SevenNet-0 calculations in SevenNet 0.13.0 give the lattice parameter a, elastic constant C33 and transverse speed of sound shown below for 16 crystals of space group R3 that contain oxygen.

```
crystal	a (Å)	C33 (GPa)	transverse speed of sound (km/s)
AlBi3O6	5.849	78.2	1.4
Y2ScBiO6	5.785	149.0	2.8
ZnSnBi2O6	5.781	104.5	1.8
ScFeBi2O6	5.700	113.3	2.3
Sc2SnPbO6	5.598	182.9	2.9
Na2TaNbO6	5.559	184.6	3.0
AlFeBi2O6	5.503	133.0	2.5
GaAgSn2O6	5.486	177.9	2.6
MgHf2ZnO6	5.350	208.9	2.7
Mg2HfSnO6	5.310	239.7	3.5
Sc2FeRuO6	5.273	182.2	3.1
Li2HfWO6	5.235	220.3	3.2
ScGa3O6	5.134	279.4	3.6
LuAl3O6	5.015	285.7	4.0
Al3InO6	5.000	313.3	4.4
MgZnSiGeO6	4.918	263.9	3.8
```

AlBi3O6 shows the largest lattice parameter a here (5.849 Å), while MgZnSiGeO6 shows the smallest (4.918 Å). Crystals whose lattice parameter a is larger tend to have a lower elastic constant C33. This does not hold for Y2ScBiO6 and ScFeBi2O6. Although Y2ScBiO6 has the larger lattice parameter a (5.785 Å against 5.700 Å), its elastic constant C33 of 149.0 GPa is higher than the 113.3 GPa of ScFeBi2O6. Compared with AlFeBi2O6, Sc2SnPbO6 too has a larger lattice parameter a (5.598 Å to 5.503 Å) and yet a higher elastic constant C33 (182.9 GPa to 133.0 GPa). The 5 crystals that contain bismuth have a mean lattice parameter a of 5.724 Å, the others one of 5.262 Å.